### Crystals that contain silver: density, Fermi velocity and volume per atom

We calculated the density, Fermi velocity and volume per atom of 8 crystals that contain silver. The method was r2SCAN, and the program was VASP. The mean atomic mass in the table comes from the formula alone. No calculation was needed for it.

| crystal | structure | density (g/cm³) | mean Fermi velocity (×10⁵ m/s) | mean atomic mass (u) | volume per atom (Å³) |
|---|---|---|---|---|---|
| CoAg | NiAs type | 9.6 | 5.8 | 83.40 | 14.4 |
| Ni2CuAg | F-43m | 9.6 | 2.3 | 72.20 | 12.5 |
| Ag2AuGe | F-43m | 11.4 | 10.2 | 121.34 | 17.6 |
| LiAg | I4_1/amd | 5.9 | 9.2 | 57.41 | 16.1 |
| AlCu2Ag | F-43m | 8.0 | 13.0 | 65.49 | 13.7 |
| InNiCuAg | F-43m | 9.6 | 8.6 | 86.23 | 15.0 |
| InAg | P3m1 | 8.7 | 10.0 | 111.34 | 21.1 |
| Ag3Hg | Cu3Au type | 11.8 | 12.4 | 131.05 | 18.4 |

Sorting by mean atomic mass roughly sorts the crystals by volume per atom as well. Where the mean atomic mass is higher, the volume per atom is usually larger. The trend does not hold for CoAg and LiAg. CoAg has a higher mean atomic mass than LiAg (83.40 u and 57.41 u). Its volume per atom of 14.4 Å³ is still smaller than the 16.1 Å³ of LiAg. Of the crystals listed, 3 contain copper. These have a mean volume per atom of 13.7 Å³, compared with 17.5 Å³ for the remainder. Of all crystals listed, InAg has the largest volume per atom (21.1 Å³). Ni2CuAg has the smallest volume per atom (12.5 Å³).